Crystals of two elements: effective hole mass, band gap and effective electron mass

For 12 crystals of two elements, the effective hole mass, band gap and effective electron mass were calculated with GLLB-SC using GPAW 26.7.0. The results are collected in the following table. Prior to these calculations, the structures had been relaxed with rev-vdW-DF2.

```
crystal	hole mass (mₑ)	band gap (eV)	electron mass (mₑ)
MoO3 (Pnma)	1.79	3.3	1.09
GeF2 (Pnma)	3.12	6.5	1.00
MoS2 (R3m)	0.78	1.4	0.67
Sn5O6 (P2_1/c)	0.86	3.0	0.64
WS2 (R3m)	0.69	1.5	0.59
MoTe2 (R3m)	1.52	1.2	0.55
WTe2 (P6_3/mmc)	0.46	1.2	0.43
GeO (Cmc2_1)	1.19	3.2	0.42
PbI2 (R-3m)	0.87	3.7	0.40
BAs (P-6m2)	0.32	1.0	0.36
SiC (P6_3/mmc)	0.73	2.1	0.28
SnSe (Pnma)	0.27	1.1	0.17
```

As a rule, though not without exceptions, a larger effective hole mass is accompanied by a larger band gap. Against this tendency, MoTe2 has a larger effective hole mass than SiC (1.52 mₑ and 0.73 mₑ) but a smaller band gap (1.2 eV and 2.1 eV). The largest band gap in the table belongs to GeF2 (6.5 eV), whereas the smallest band gap is found for BAs (1.0 eV).